### Crystals of two elements: formation energy, mean nearest-neighbour distance and density

For 15 crystals of two elements, the formation energy, mean nearest-neighbour distance and density were calculated with PBE+D3 in CP2K 2026.2 and collected in the table below.

\begin{tabular}{lrrr}
\hline
crystal & formation energy (eV/atom) & mean nearest-neighbour distance (Å) & density (g/cm³) \\
\hline
LaB12 (Fm-3m) & -0.1903 & 1.85 & 4.064 \\
CsO2 (I4/mmm) & -0.8703 & 1.92 & 3.646 \\
SiSe2 (C2) & -0.2352 & 2.31 & 3.324 \\
AlP (zinc blende) & -0.6694 & 2.37 & 2.340 \\
SiAs2 (Pa-3) & 0.0255 & 2.48 & 5.260 \\
GaTe (P6\_3/mmc) & -0.3688 & 2.57 & 5.250 \\
Ga2Au (antifluorite) & -0.2473 & 2.64 & 9.806 \\
Sn4P3 (R-3m) & -0.0281 & 2.73 & 5.681 \\
Sb2S3 (R-3m) & -0.2836 & 2.73 & 4.622 \\
SiSb2 (Pa-3) & 0.2502 & 2.79 & 5.957 \\
NaCl (rock salt) & -1.9933 & 2.84 & 2.117 \\
Sb2Se3 (R-3m) & -0.2604 & 2.86 & 5.835 \\
Sb2Te3 (R-3m) & -0.1355 & 3.08 & 6.338 \\
Bi4P (I4/mmm) & 0.2566 & 3.20 & 10.250 \\
MgSn3 (P6\_3/mmc) & -0.0480 & 3.28 & 6.067 \\
\hline
\end{tabular}

Of all entries, Bi4P had the highest formation energy, at 0.2566 eV/atom, and NaCl the lowest, at -1.9933 eV/atom. A higher formation energy tended to go with a higher density in this table. An example that did not follow was SiAs2 against Ga2Au. The formation energy was 0.0255 eV/atom for SiAs2 and -0.2473 eV/atom for Ga2Au, yet the density of SiAs2 (5.260 g/cm³) was lower than that of Ga2Au (9.806 g/cm³). For the series Sb2S3 -0.2836 eV/atom, Sb2Se3 -0.2604 eV/atom, Sb2Te3 -0.1355 eV/atom, where one element was replaced by the next heavier one in its group each time, the formation energy rose throughout.